This table covers 6 films that contain carbon. Its columns give the ionisation energy, electron affinity and band gap. The numbers come from PBEsol calculations run in CP2K. Before these calculations, the structures were relaxed. The method used for that step was PBE.

| crystal | crystal structure | film | ionisation energy (eV) | electron affinity (eV) | band gap (eV) |
|---|---|---|---|---|---|
| TaGaC2(11-20) | R3m | 8.6 Å | 4.30 | 3.7 | 0.6 |
| HfTi2Si3C6(010) | Cm | 9.7 Å | 4.40 | 3.8 | 0.6 |
| Al2TeC(11-20) | R3m | 5.5 Å | 4.36 | 4.2 | 0.2 |
| Si4GeC3(010) | Cm | 6.4 Å | 5.01 | 4.4 | 0.6 |
| GePb3C2(11-20) | P3m1 | 4.0 Å | 4.66 | 4.2 | 0.5 |
| Si5PbC6(10-10) | P31m | 9.6 Å | 6.05 | 4.5 | 1.6 |

There is a tendency in the table. Crystals with a higher ionisation energy generally show a larger electron affinity. It holds for most crystals, but not necessarily for all. Not every crystal follows this trend. Compare HfTi2Si3C6(010) with Al2TeC(11-20). HfTi2Si3C6(010) has the higher ionisation energy of the two, 4.40 eV against 4.36 eV. Yet its electron affinity is smaller, 3.8 eV against 4.2 eV.